This section looks at 7 films that contain oxygen. For each of them, the electron affinity, mean nearest-neighbour distance and band gap were calculated with PBEsol, using Quantum ESPRESSO.

```json
[
  {"crystal": "KCaCO3F(11-20)", "crystal structure": "–", "film": "8 Å, O at the surface", "electron affinity (eV)": 1.78, "mean nearest-neighbour distance (Å)": 1.7639, "band gap (eV)": 3.982},
  {"crystal": "LiGaO2(100)", "crystal structure": "Pna2_1", "film": "10.8 Å", "electron affinity (eV)": 3.75, "mean nearest-neighbour distance (Å)": 1.8251, "band gap (eV)": 1.984},
  {"crystal": "La3YO6(010)", "crystal structure": "Cm", "film": "3.9 Å", "electron affinity (eV)": 1.43, "mean nearest-neighbour distance (Å)": 2.2164, "band gap (eV)": 2.859},
  {"crystal": "ScAuO2(10-10)", "crystal structure": "P6_3/mmc", "film": "5.6 Å", "electron affinity (eV)": 3.00, "mean nearest-neighbour distance (Å)": 2.0092, "band gap (eV)": 2.378},
  {"crystal": "Al2GaInO6(10-10)", "crystal structure": "P-3m1", "film": "5.5 Å", "electron affinity (eV)": 4.60, "mean nearest-neighbour distance (Å)": 1.8652, "band gap (eV)": 1.744},
  {"crystal": "MgZnO2(010)", "crystal structure": "Cm", "film": "6.5 Å", "electron affinity (eV)": 3.59, "mean nearest-neighbour distance (Å)": 1.9067, "band gap (eV)": 2.138},
  {"crystal": "MgZnCdO3(100)", "crystal structure": "Imm2", "film": "5.0 Å", "electron affinity (eV)": 4.27, "mean nearest-neighbour distance (Å)": 1.9527, "band gap (eV)": 1.146}
]
```

The band gap and the electron affinity tend to move in opposite directions, so a larger band gap usually comes with a smaller electron affinity. An exception is KCaCO3F(11-20): its band gap is larger than that of La3YO6(010) (3.982 eV against 2.859 eV), yet its electron affinity is larger (1.78 eV against 1.43 eV). KCaCO3F(11-20) has the largest band gap in the table (3.982 eV), while the smallest band gap belongs to MgZnCdO3(100) (1.146 eV).